**Density and volume per atom computed for crystals that contain boron**

This table lists the density and volume per atom of 12 crystals that contain boron, calculated with PBE in VASP 6.6.1. The column of mean atomic mass is computed from composition, not from the calculations.

<table>
<tr><th>crystal</th><th>structure</th><th>density (g/cm³)</th><th>volume per atom (Å³)</th><th>mean atomic mass (u)</th></tr>
<tr><td>Al2BN3</td><td>P4/mmm</td><td>2.6</td><td>11.6</td><td>18</td></tr>
<tr><td>AlSi2B</td><td>P-6m2</td><td>2.9</td><td>13.5</td><td>23</td></tr>
<tr><td>Rb2Si2B</td><td>I4/mmm</td><td>2.9</td><td>27.0</td><td>48</td></tr>
<tr><td>ScBBr6</td><td>P4/mnc</td><td>3.1</td><td>35.8</td><td>67</td></tr>
<tr><td>ScB2N3</td><td>P-62m</td><td>3.2</td><td>9.3</td><td>18</td></tr>
<tr><td>Al2BP3</td><td>P4/mmm</td><td>3.3</td><td>13.3</td><td>26</td></tr>
<tr><td>BP</td><td>CsCl type</td><td>3.4</td><td>10.2</td><td>21</td></tr>
<tr><td>BSe2</td><td>P4/nmm</td><td>5.4</td><td>17.4</td><td>56</td></tr>
<tr><td>Ga3BSb2</td><td>P4/mmm</td><td>6.2</td><td>20.7</td><td>77</td></tr>
<tr><td>Al3WB2</td><td>Amm2</td><td>6.7</td><td>11.8</td><td>48</td></tr>
<tr><td>HfB5</td><td>F-43m</td><td>7.4</td><td>8.7</td><td>39</td></tr>
<tr><td>Ag3B</td><td>P-6m2</td><td>9.1</td><td>15.3</td><td>84</td></tr>
</table>

Within the table, the volume per atom is largest for ScBBr6, at 35.8 Å³, and smallest for HfB5, at 8.7 Å³. A larger volume per atom goes, for most of the crystals, with a higher mean atomic mass. One case that departs from this is Al2BN3, whose volume per atom of 11.6 Å³ exceeds the 8.7 Å³ of HfB5, while its mean atomic mass of 18 u is lower than the 39 u of HfB5. Al2BN3 and Al3WB2 differ little in the volume per atom, at 11.6 Å³ and 11.8 Å³, but their mean atomic mass, 18 u and 48 u, is distinctly different.